# Properties of films that contain germanium: electron affinity, ionisation energy and band gap

For 10 films that contain germanium, the electron affinity, ionisation energy and band gap were calculated with HSE06, using VASP, and are collected in the table. All structures had previously been relaxed using PBEsol.

| crystal | crystal structure | film | electron affinity (eV) | ionisation energy (eV) | band gap (eV) |
|---|---|---|---|---|---|
| Ge3SnTe4(010) | Cm | 4.2 Å | 3.9 | 4.7 | 0.800 |
| Ge2SnTe2Se(010) | Cm | 8.3 Å | 4.0 | 4.7 | 0.685 |
| SiGe3(10-10) | P6_3mc | 10.3 Å, H-capped | 3.3 | 4.8 | 1.504 |
| GeTe(11-20) | R3m | 10.4 Å | 4.1 | 4.9 | 0.773 |
| SiGe5(100) | Imm2 | 8.0 Å, H-capped | 3.0 | 4.9 | 1.907 |
| Ge2TeSe(11-20) | R3m | 10.1 Å | 4.1 | 5.0 | 0.941 |
| Si5Ge(100) | Imm2 | 3.9 Å, H-capped | 2.6 | 5.6 | 2.919 |
| GeSnO4(001) | P2_1/c | 10.2 Å | 6.0 | 8.6 | 2.582 |
| MgGeO3(100) | C2/m | 12.4 Å | 4.5 | 9.2 | 4.746 |
| SiGeO4(001) | P-42_1m | 5.6 Å | 4.7 | 9.4 | 4.730 |

The band gap is largest for MgGeO3(100) and smallest for Ge2SnTe2Se(010), with values of 4.746 eV and 0.685 eV respectively. Crystals with a higher ionisation energy mostly have a larger band gap as well. Not all crystals follow this pattern. For GeTe(11-20), the ionisation energy is 4.9 eV and thus higher than the 4.8 eV of SiGe3(10-10), while the band gap of GeTe(11-20) (0.773 eV) is smaller than that of SiGe3(10-10) (1.504 eV). Among the listed crystals, 3 contain oxygen. Their mean band gap is 4.019 eV, compared with 1.361 eV for the rest.